# Band gaps of crystals that contain scandium

The band gaps given here for 10 crystals that contain scandium are calculated values (LDA, Quantum ESPRESSO 7.5). The calculations used crystal structures that had been relaxed with PBE. The mean atomic mass in the table is determined by the composition alone and is not an output of the calculations.

| crystal | mean atomic mass (u) | band gap (eV) |
|---|---|---|
| Sc2TaNbN4 (P3m1) | 52 | 0.0 |
| Sc3CuTe2S3 (P-62m) | 61 | 0.8 |
| Y2Sc4InN7 (R3m) | 41 | 0.3 |
| ScAlBi2O6 (P4/mmm) | 59 | 0.7 |
| ScBO3 (R-3c) | 21 | 4.0 |
| Y3Sc2AlN6 (P3m1) | 39 | 0.0 |
| ScTl3F6 (Fm-3m) | 77 | 3.1 |
| ScAgSe2 (R-3m) | 78 | 0.9 |
| ScSbO4 (Cmmm) | 38 | 1.3 |
| YSc6N7 (Immm) | 33 | 0.0 |

No clear relation between the mean atomic mass and the band gap is apparent in this table. A similar mean atomic mass does not imply a similar band gap, as seen for ScTl3F6 (77 u, 3.1 eV) and ScAgSe2 (78 u, 0.9 eV).